### Crystals of space group P-4m2 and their entropy at 298 K, volume per atom and Poisson's ratio

Calculations with PET-OMAD-S in UPET provided the entropy at 298 K, volume per atom and Poisson's ratio for the 8 crystals of space group P-4m2 in the following table.

| crystal | entropy at 298 K (J/(K·mol of atoms)) | volume per atom (Å³) | Poisson's ratio |
|---|---|---|---|
| Mg2Ag2BiSb | 42.4 | 23.4 | 0.3854 |
| ZnHgSe2 | 43.1 | 25.4 | 0.3351 |
| GeSnPb2 | 49.5 | 34.8 | 0.3332 |
| YScPt2Sb2 | 37.0 | 22.1 | 0.2934 |
| LuYPt2Sb2 | 39.9 | 22.9 | 0.2817 |
| Ga3InSb4 | 40.7 | 30.0 | 0.2814 |
| Hf2Ni2GeSn | 32.7 | 17.3 | 0.2749 |
| GaAl3N4 | 12.1 | 10.7 | 0.2575 |

Among these crystals, the highest entropy at 298 K belongs to GeSnPb2, at 49.5 J/(K·mol of atoms), and the lowest to GaAl3N4, at 12.1 J/(K·mol of atoms). There is a tendency for the volume per atom to be larger where the entropy at 298 K is higher. Compared with Ga3InSb4, Mg2Ag2BiSb has the higher entropy at 298 K (42.4 J/(K·mol of atoms) against 40.7 J/(K·mol of atoms)), but its volume per atom, 23.4 Å³, is smaller than the 30.0 Å³ of Ga3InSb4.